## Computed density and volume per atom for crystals that contain cobalt

The table lists density and volume per atom for 11 crystals that contain cobalt, calculated with LAK in VASP. Mean atomic mass follows directly from composition and needs no calculation.

| crystal | structure | density (g/cm³) | mean atomic mass (u) | volume per atom (Å³) |
|---|---|---|---|---|
| CaCo2Ge2 | I4/mmm | 6.11 | 60.6 | 16.49 |
| AlCo | CsCl type | 6.18 | 43.0 | 11.55 |
| CoNiO2 | R-3m | 6.23 | 37.4 | 9.98 |
| CoSbO3 | P4mm | 6.67 | 45.7 | 11.38 |
| CoSi | P2_13 | 6.73 | 43.5 | 10.74 |
| ScCo3C | Pm-3m | 6.93 | 46.8 | 11.20 |
| CoPdO2 | R-3m | 7.53 | 49.3 | 10.87 |
| FeCo3 | Cu3Au type | 8.20 | 58.2 | 11.78 |
| CoPd2PtSi4 | Pm | 8.36 | 72.4 | 14.39 |
| ZrCoPt2Si4 | Pm | 8.91 | 81.6 | 15.21 |
| AlCoPt | half-Heusler | 9.32 | 93.7 | 16.69 |

The largest volume per atom in the table belongs to AlCoPt (16.69 Å³), the smallest to CoNiO2 (9.98 Å³). Volume per atom and mean atomic mass tend to rise together: where volume per atom is larger, mean atomic mass is usually higher.

The tendency does not hold for AlCo and CoPdO2. Despite a larger volume per atom (11.55 Å³ against 10.87 Å³), AlCo has a lower mean atomic mass, 43.0 u against 49.3 u. Averaged over the 3 crystals that contain platinum, volume per atom is 15.43 Å³. Over the remaining crystals it is 11.75 Å³.